Crystals of space group P6/mmm, with calculated Fermi velocity, phonon-limited resistivity at 300 K, Drude plasma energy and formation energy

Using the unnamed code and r2SCAN, the Fermi velocity, phonon-limited resistivity at 300 K, Drude plasma energy and formation energy were calculated for 8 crystals of space group P6/mmm. The results are tabulated below.

| crystal | mean Fermi velocity (×10⁵ m/s) | resistivity from phonons at 300 K (μΩ cm) | Drude plasma energy (eV) | formation energy (eV/atom) |
|---|---|---|---|---|
| LaCu2 | 5.7 | 19 | 5.259 | -0.20 |
| TiCu2 | 4.3 | 23 | 5.203 | -0.11 |
| ScB2 | 6.3 | 9 | 5.587 | -0.92 |
| NbB2 | 8.5 | 10 | 8.636 | -0.76 |
| VB2 | 5.1 | 8 | 6.151 | -0.78 |
| LuB2 | 7.3 | 10 | 5.851 | -0.78 |
| MgB2 | 8.8 | 7 | 7.088 | -0.18 |
| TaCu2 | 5.5 | 12 | 4.852 | 0.03 |

In general, the Drude plasma energy falls as the phonon-limited resistivity at 300 K rises, though not in every case. NbB2 and VB2 run counter to this tendency. NbB2 has the higher phonon-limited resistivity at 300 K of the two, 10 μΩ cm against 8 μΩ cm, but a higher Drude plasma energy, 8.636 eV against 6.151 eV. A mean phonon-limited resistivity at 300 K of 9 μΩ cm is found for the 5 crystals that contain boron, against 18 μΩ cm for all other entries. Of all entries, TiCu2 shows the highest phonon-limited resistivity at 300 K (23 μΩ cm). At the other end stands MgB2, with 7 μΩ cm.